Crystals of space group R3m that contain nitrogen: density of states near the Fermi level and formation energy

Here are 11 crystals of space group R3m that contain nitrogen, each with its density of states near the Fermi level and formation energy. The numbers come from calculations with r2SCAN, run in the unnamed code.

```
crystal     DOS within 0.2 eV of the Fermi level (states/eV per atom)  formation energy (eV/atom)
Ga2In2Sb3N                                                        0.2                      0.1481
In5As2PN2                                                         0.1                     -0.0554
TaMoN                                                             0.6                     -0.5583
TiMoCN                                                            0.4                     -0.8642
Ti2CN                                                             0.4                     -1.0545
Zr2CN                                                             0.4                     -1.0827
Hf2CN                                                             0.3                     -1.1360
TiNbCN                                                            0.3                     -1.2514
TiTa2NbN4                                                         0.4                     -1.2621
ZrTaCN                                                            0.3                     -1.2667
HfTi3CN3                                                          0.4                     -1.7116
```

At the top of the formation energy scale sits Ga2In2Sb3N, with 0.1481 eV/atom. At the bottom sits HfTi3CN3, with -1.7116 eV/atom. For this set of crystals, the formation energy does not track the density of states near the Fermi level. Moving one element down its group yields the series Ti2CN -1.0545 eV/atom, Zr2CN -1.0827 eV/atom, Hf2CN -1.1360 eV/atom. The formation energy goes down every time. The mean formation energy comes to -1.1953 eV/atom for the 7 crystals that contain carbon. It comes to -0.4319 eV/atom for all the others.

A calculation does not prove that a crystal can be made. Some of the crystals here exist only on paper.